This table holds calculated formation energy and volume per atom of 12 crystals of space group Pm that contain sulfur. Method: PBE, program: GPAW 26.7.0.

```json
[
  {"crystal": "Cd4Te2SeS", "formation energy (eV/atom)": -0.519, "volume per atom (Å³)": 31.7},
  {"crystal": "Cd5HgTe3S3", "formation energy (eV/atom)": -0.463, "volume per atom (Å³)": 30.7},
  {"crystal": "Cd2Hg2TeSeS2", "formation energy (eV/atom)": -0.384, "volume per atom (Å³)": 29.7},
  {"crystal": "ZnCd2HgSe2S2", "formation energy (eV/atom)": -0.528, "volume per atom (Å³)": 26.4},
  {"crystal": "Cd2Pb2Se3S", "formation energy (eV/atom)": -0.513, "volume per atom (Å³)": 25.9},
  {"crystal": "Ga2In2SeS3", "formation energy (eV/atom)": -0.528, "volume per atom (Å³)": 24.9},
  {"crystal": "Pd2Te2SeS", "formation energy (eV/atom)": -0.276, "volume per atom (Å³)": 21.8},
  {"crystal": "Ga2Au2SeS3", "formation energy (eV/atom)": -0.181, "volume per atom (Å³)": 19.4},
  {"crystal": "ReMoSbS2", "formation energy (eV/atom)": -0.360, "volume per atom (Å³)": 19.0},
  {"crystal": "Nb2Mo2Se3S3", "formation energy (eV/atom)": -0.798, "volume per atom (Å³)": 18.7},
  {"crystal": "Cu6AsPS8", "formation energy (eV/atom)": -0.241, "volume per atom (Å³)": 18.3},
  {"crystal": "Nb2GaCoS2", "formation energy (eV/atom)": -0.629, "volume per atom (Å³)": 15.5}
]
```

Between the formation energy and the volume per atom of these crystals no clear connection appears. For Cd4Te2SeS and Ga2In2SeS3 the formation energy is close, −0.519 eV/atom and −0.528 eV/atom, while the volume per atom is clearly apart, 31.7 Å³ and 24.9 Å³.